The following table contains the mean nearest-neighbour distance and Young's modulus of 9 crystals of three elements. None of the values are measured. They were obtained from calculations with EAM in LAMMPS.

| crystal | mean nearest-neighbour distance (Å) | Young's modulus (GPa) |
|---|---|---|
| AgAu3Pd4 (C2/m) | 2.792 | 105 |
| TiCu2Ag (Heusler) | 2.686 | 69 |
| CoNi2Pd3 (Amm2) | 2.597 | 129 |
| AlCo3Cu4 (P3m1) | 2.519 | 106 |
| CoCuPd (P-3m1) | 2.587 | 129 |
| Fe9Pd2Pt (P4/mmm) | 2.582 | 116 |
| CoAgAu2 (Pmm2) | 2.755 | 104 |
| Co2Ni3Cu3 (P4mm) | 2.498 | 173 |
| TiAl4Cu (Amm2) | 2.784 | 88 |

As a rule, though not without exceptions, the crystals whose Young's modulus is higher are those whose mean nearest-neighbour distance is smaller. Not every pair follows this rule. With 105 GPa against 69 GPa, AgAu3Pd4 has a higher Young's modulus than TiCu2Ag, but its mean nearest-neighbour distance is larger: 2.792 Å compared with 2.686 Å. Of all the entries, Co2Ni3Cu3 shows the smallest mean nearest-neighbour distance and AgAu3Pd4 the largest, with values of 2.498 Å and 2.792 Å respectively.